Collected here are the density of states near the Fermi level and maximum atomic spin moment of 17 point defects in crystals that contain platinum, as obtained from PBEsol calculations in VASP 6.6.1.

```
crystal,crystal structure,defect,DOS within 0.4 eV of the Fermi level (states/eV per atom),max. spin moment of an atom (μB)
AlPt,P2_13,3.12% Mn,0.21,3.2
MnPtSb,half-Heusler,25% Zn,0.34,4.0
Cu3Pt,Cu3Au type,25% Fe,0.54,2.8
Co2Cu4Pt,R3m,"25% Ag, −3.6% biaxial strain in the (0001) plane",0.75,1.7
NiCu3Pt,R3m,8.33% Mn,0.80,3.6
Fe3Ni8Pt,Pmmm,6.25% Co,0.87,2.9
Fe3Ni4Pd3Pt2,P2/m,"Au-doped, cell of 24 atoms",0.95,3.1
Fe4Ni7Pt5,Cmm2,10% Ir,0.97,3.0
Fe2Ni5Pt,Cmmm,12.5% Ru,0.99,3.0
Fe2Co3Ni2Pt,Pmmm,25% Mn,1.00,3.1
Co3Cu3Pt2,P-4m2,25% Ag,1.01,1.7
Fe3Pt,Cu3Au type,25% Pb,1.14,2.5
FeNi5Pt2,P4/mmm,5% Pd,1.25,2.9
CoPt,P4/mmm,"Pt vacancy, cell of 31 atoms",1.25,1.9
Ni2Pt,P-3m1,"12.5% Ag, −3% biaxial strain in the (0001) plane",1.32,0.7
NiPt3,Cu3Au type,"O interstitial, cell of 33 atoms",1.42,0.7
Ni7Pt,C2/m,14.3% Pd,1.49,0.7
```

- On the whole, a higher density of states near the Fermi level goes with a smaller maximum atomic spin moment in this table.
- Against this trend, Fe2Co3Ni2Pt with 25% Mn has a higher density of states near the Fermi level than Co2Cu4Pt with 25% Ag (1.00 states/eV per atom and 0.75 states/eV per atom), but a maximum atomic spin moment that is larger, 3.1 μB as opposed to 1.7 μB.
- Fe2Co3Ni2Pt with 25% Mn and Co3Cu3Pt2 with 25% Ag have nearly the same density of states near the Fermi level, 1.00 states/eV per atom and 1.01 states/eV per atom, but clearly different maximum atomic spin moment, 3.1 μB and 1.7 μB.